**Results for point defects in crystals that contain barium: change in volume per atom, distance to the site's neighbours and maximum gap near the Fermi level**

This entry gives the calculated change in volume per atom, distance to the site's neighbours and maximum gap near the Fermi level for 11 point defects in crystals that contain barium, obtained with PBE in VASP.

```
crystal     crystal structure                      defect  change in volume (%)  mean distance to neighbours (Å)  max. gap near the Fermi level (eV)
BaSi2                    Pnma   N-doped, cell of 24 atoms                 -0.89                           1.9011                               0.780
BaSrLiReO6              F-43m  Mo-doped, cell of 40 atoms                  0.25                           1.9309                               1.782
Ba2YTaO6                Fm-3m  Mo-doped, cell of 40 atoms                 -0.51                           1.9916                               2.233
Ba2TiSnO6               Fm-3m  Ni-doped, cell of 40 atoms                 -2.12                           2.0000                               1.576
BaZrO3       cubic perovskite                      25% Ta                 -1.83                           2.0378                               3.083
Ba2HfTiO6                Amm2                     8.33% N                  0.81                           2.0983                               1.786
Ba2ZrTiO6               Fm-3m  Sb-doped, cell of 40 atoms                  0.43                           2.1387                               1.183
BaZr2PbO6                Pmm2                     16.7% F                  0.87                           2.1961                               2.257
Ba2LaSbO6                 R-3   P-doped, cell of 40 atoms                  3.32                           2.3824                               1.950
Ba2SrZr3O9              P-3m1  Cs-doped, cell of 30 atoms                  0.88                           3.0482                               3.248
BaO2                   I4/mmm                      25% Cl                 32.94                           3.1804                               2.937
```

In most pairs of crystals, the one with the larger distance to the site's neighbours also has the larger change in volume per atom. BaZrO3 with 25% Ta runs against this trend. Its distance to the site's neighbours is larger than that of Mo-doped BaSrLiReO6 (2.0378 Å against 1.9309 Å), yet its change in volume per atom is smaller (-1.83 % against 0.25 %). The table places BaO2 with 25% Cl at the top in distance to the site's neighbours with 3.1804 Å and N-doped BaSi2 at the bottom with 1.9011 Å.